## Density and volume per atom of crystals of space group P4/mmm

Values for density and volume per atom of 14 crystals of space group P4/mmm come from PBE calculations run in the unnamed code. Only the mean atomic mass is not a calculated value. It follows from the formula.

```
crystal   density (g/cm³)  mean atomic mass (u)  volume per atom (Å³)
TaAl5N6              6.13                 33.33                   9.0
Al3Co2Ni             6.04                 42.92                  11.8
Ge3P4                4.41                 48.83                  18.4
WTe                 13.93                155.72                  18.6
Ru2SiGe3             6.28                 74.69                  19.8
PtGe5                7.60                 93.04                  20.3
Zr2Cl                5.75                 72.63                  21.0
LiHgS                5.86                 79.86                  22.6
Mg5SiSb2             3.32                 49.14                  24.6
Al3BP2               1.57                 25.62                  27.2
Ca3F                 1.66                 34.81                  34.8
YTaTe2I              5.49                130.39                  39.4
K3Ge                 1.88                 47.48                  42.0
CsLa5                4.34                137.91                  52.7
```

The volume per atom ranges from 9.0 Å³ for TaAl5N6 to 52.7 Å³ for CsLa5. A higher density usually goes with a smaller volume per atom. CsLa5 breaks the pattern relative to Al3BP2, with a higher density (4.34 g/cm³ vs 1.57 g/cm³) but a larger volume per atom (52.7 Å³ vs 27.2 Å³). Heavier atoms explain it: 137.91 u on average for CsLa5 against 25.62 u for Al3BP2. As density is mean atomic mass divided by volume per atom, this outweighs the larger volume per atom of CsLa5. The volume per atom averages 16.0 Å³ over the 3 crystals that contain aluminium and 28.6 Å³ over the rest.